## Calculated mean nearest-neighbour distance and elastic constant C33 for crystals that contain nickel

Below are 12 crystals that contain nickel. Their mean nearest-neighbour distance and elastic constant C33 come from MACE-MPA-0 calculations carried out in MACE.

```
crystal	structure	mean nearest-neighbour distance (Å)	C33 (GPa)
CoNiRuGe6	P3m1	2.468	172.0
Co3NiRu4	P4/mmm	2.537	308.9
Fe2NiRu	P4/mmm	2.499	227.5
Al3NiIrRu	P3m1	2.548	374.5
SrTiNi2Sb2	R3m	2.574	90.9
NiPtRu2	P4mm	2.633	309.7
Ni3Pd3Sb2	I-4m2	2.683	179.0
CoNiGe4	R-3m	2.458	179.4
Co3Ni2Pd	P3m1	2.476	373.7
TiFeNiRe	P4mm	2.519	229.8
Co2NiRuSi8	R3m	2.330	261.0
NiRu	P4/mmm	2.601	333.3
```

- The mean nearest-neighbour distance ranges from 2.330 Å for Co2NiRuSi8 to 2.683 Å for Ni3Pd3Sb2.
- The elastic constant C33 does not follow the mean nearest-neighbour distance in any clear way here.
- With mean nearest-neighbour distances of 2.468 Å and 2.476 Å, CoNiRuGe6 and Co3Ni2Pd are almost equal in this respect. Their elastic constants C33, 172.0 GPa and 373.7 GPa, are not.